Collected here are 9 crystals of four elements together with their density, mean nearest-neighbour distance and elastic constant C12, as calculated in UPET with PET-OMat-S.

```
crystal             density (g/cm³)  mean nearest-neighbour distance (Å)  C12 (GPa)
AlRu3W3Si2 (P-62m)            11.98                                2.472      168.1
Ti2Nb2Cu5Ag (P4mm)             7.87                                2.643      151.9
Cu5TeSe2S2 (R3m)               5.50                                2.304       67.6
Ca3Ag3AsP2 (P-6)               5.16                                2.793       39.6
VAl2BiO6 (R3)                  6.41                                1.955      143.1
CaAlSbS (R3m)                  2.96                                2.525       34.4
GaInAsP (P3m1)                 4.80                                2.465       40.3
Al2GaSbAs2 (I-4m2)             4.24                                2.535       21.5
TiFePdSi2 (I-4m2)              6.22                                2.420      145.7
```

The highest elastic constant C12 belongs to AlRu3W3Si2 (168.1 GPa) and the lowest to Al2GaSbAs2 (21.5 GPa). On the whole, the elastic constant C12 is higher where the density is higher, although the rule is not strict. Ca3Ag3AsP2 and GaInAsP provide a counterexample. The density of Ca3Ag3AsP2 is higher (5.16 g/cm³ against 4.80 g/cm³), but the elastic constant C12 of Ca3Ag3AsP2 is lower (39.6 GPa against 40.3 GPa). The mean elastic constant C12 is 33.8 GPa for the 3 crystals that contain arsenic and 118.5 GPa for those that do not.